### Effective hole mass, band gap and volume per atom for a set of crystals of three elements

We report the effective hole mass, band gap and volume per atom of 7 crystals of three elements. The values were obtained from PBEsol calculations in VASP.

```json
[
  {"crystal": "GaAlN2", "structure": "P-6m2", "hole mass (mₑ)": 0.446, "band gap (eV)": 1.9, "volume per atom (Å³)": 10.48},
  {"crystal": "ZrSi4C5", "structure": "I-4", "hole mass (mₑ)": 1.305, "band gap (eV)": 1.7, "volume per atom (Å³)": 11.36},
  {"crystal": "YAl5N6", "structure": "P3m1", "hole mass (mₑ)": 0.887, "band gap (eV)": 2.5, "volume per atom (Å³)": 11.52},
  {"crystal": "Zr2Si3C5", "structure": "R3m", "hole mass (mₑ)": 1.575, "band gap (eV)": 1.0, "volume per atom (Å³)": 12.56},
  {"crystal": "Mg3AsH3", "structure": "Pm-3m", "hole mass (mₑ)": 0.648, "band gap (eV)": 1.9, "volume per atom (Å³)": 16.80},
  {"crystal": "AgBiO2", "structure": "C2/m", "hole mass (mₑ)": 1.594, "band gap (eV)": 1.1, "volume per atom (Å³)": 17.95},
  {"crystal": "RbInS2", "structure": "I-42d", "hole mass (mₑ)": 0.760, "band gap (eV)": 1.9, "volume per atom (Å³)": 29.65}
]
```

On the whole, the effective hole mass and the band gap move in opposite directions, with a larger effective hole mass mostly matching a smaller band gap. A departure from this pattern appears for YAl5N6 and GaAlN2. The effective hole mass is larger for YAl5N6 (0.887 mₑ) than for GaAlN2 (0.446 mₑ), yet the band gap is larger for YAl5N6 (2.5 eV) than for GaAlN2 (1.9 eV).